## Crystals that contain oxygen: band gaps

We calculate the band gaps of 8 crystals that contain oxygen with LDA, using SIESTA, and collect the results below. The structures are relaxed with r2SCAN first and then used as they are. The formula alone sets the mean atomic mass, so this column is not a calculated result.

```
crystal              band gap (eV)  mean atomic mass (u)
ZrHf3O8 (R-3m)                 3.4                  62.9
Ba2SrFe3O9 (P-3m1)             0.0                  44.9
Rb4SiO4 (P-1)                  2.4                  48.2
Au3SbO4 (P-43n)                0.0                  97.1
SrHfAl2O6 (P4/mmm)             2.1                  41.6
BaTa2Bi2O9 (I4/mmm)            1.9                  75.8
TaAlO4 (C2/m)                  4.0                  45.3
Sr2CdWO6 (Pmmn)                2.9                  56.7
```

The band gap gives no useful indication of the mean atomic mass here.